Crystals that contain nitrogen: formation energies

We calculate the formation energies of 9 crystals that contain nitrogen with PBE, running Quantum ESPRESSO 7.5, and collect the results in this table. We derive the mean atomic mass from the chemical formula, not from the calculations.

| crystal | structure | formation energy (eV/atom) | mean atomic mass (u) |
|---|---|---|---|
| Al5As2PN2 | R3m | -0.49 | 34.37 |
| MgHfN2 | I-42d | -1.29 | 57.70 |
| YAl3Ga2N6 | Pmm2 | -0.72 | 32.78 |
| ScAl5N6 | R32 | -1.32 | 21.99 |
| YSc3Al3N7 | I4mm | -1.46 | 28.77 |
| Nb2RuN3 | P-3m1 | -0.45 | 54.82 |
| HfTi2Ta2N5 | R3m | -1.38 | 70.62 |
| KLiPbN2 | P-4m2 | 0.28 | 56.25 |
| Hf3Mo3CN5 | P3m1 | -0.85 | 75.45 |

The table's highest formation energy belongs to KLiPbN2 (0.28 eV/atom), its lowest to YSc3Al3N7 (-1.46 eV/atom). We see no clear link between the mean atomic mass and the formation energy across this table.